We calculate the density and volume per atom of 13 crystals of three elements with rev-vdW-DF2, using VASP 6.6.1, and collect the results in the table below. You do not need a calculation for the mean atomic mass, since the formula already gives it.

| crystal | mean atomic mass (u) | density (g/cm³) | volume per atom (Å³) |
|---|---|---|---|
| Pt3WTe8 (Imm2) | 149.2 | 9.5 | 26.2 |
| BiSI (Pnma) | 122.6 | 6.6 | 30.7 |
| Ga2GeTe4 (R-3m) | 103.2 | 6.3 | 27.2 |
| VTeSe (P-3m1) | 85.8 | 6.3 | 22.8 |
| Ge2P2Te5 (P-3m1) | 93.9 | 5.9 | 26.3 |
| VWS4 (Cm) | 60.5 | 5.8 | 17.3 |
| GeSnO2 (P4mm) | 55.8 | 5.8 | 16.0 |
| TaNbS4 (Pc) | 67.0 | 5.8 | 19.2 |
| Co2SeS (P3m1) | 57.2 | 5.8 | 16.5 |
| Ge4Se7S (P3m1) | 72.9 | 5.4 | 22.6 |
| Co2PdSi6 (P-3m1) | 43.6 | 5.3 | 13.8 |
| Mg2SO4 (P2/c) | 20.7 | 2.2 | 15.4 |
| K4NCl (P-6m2) | 34.3 | 2.1 | 27.2 |

You can see a tendency for the volume per atom to be larger where the mean atomic mass is higher. TaNbS4 does not fit this tendency: its mean atomic mass is higher than that of K4NCl (67.0 u against 34.3 u), yet its volume per atom is smaller, 19.2 Å³ against 27.2 Å³. BiSI has the largest volume per atom in the table, 30.7 Å³, and Co2PdSi6 has the smallest, 13.8 Å³.